Crystals of space group Fm-3m: band gap and volume per atom

Here you will find calculated values of the band gap and volume per atom for 11 crystals of space group Fm-3m. The calculations were done with BLYP in SIESTA. The mean atomic mass depends only on the formula and is listed for reference, not as a calculated result. Whether each of these crystals can be made is not something these calculations can show. Some exist only on paper.

```
crystal    band gap (eV)  volume per atom (Å³)  mean atomic mass (u)
Ba2LuNbO6           2.85                15.628                 63.85
Ba2ZrSnO6           2.92                15.598                 58.06
Rb3ScCl6            3.91                35.293                 51.41
Cs2NaFeF6           1.71                17.594                 45.86
Cs2NaCrF6           2.27                17.419                 45.48
K3ScCl6             3.87                32.700                 37.50
Rb2NaFeF6           1.67                16.123                 36.38
Li3Ag               0.00                16.922                 32.17
K2NaCrF6            2.36                14.958                 26.72
K2SiF6              7.28                15.012                 24.47
Mg2FeH6             1.96                 7.510                 12.28
```

The mean atomic mass does not follow the band gap in any clear way here. The 3 crystals that contain potassium have a mean band gap of 4.50 eV, and the others one of 2.16 eV.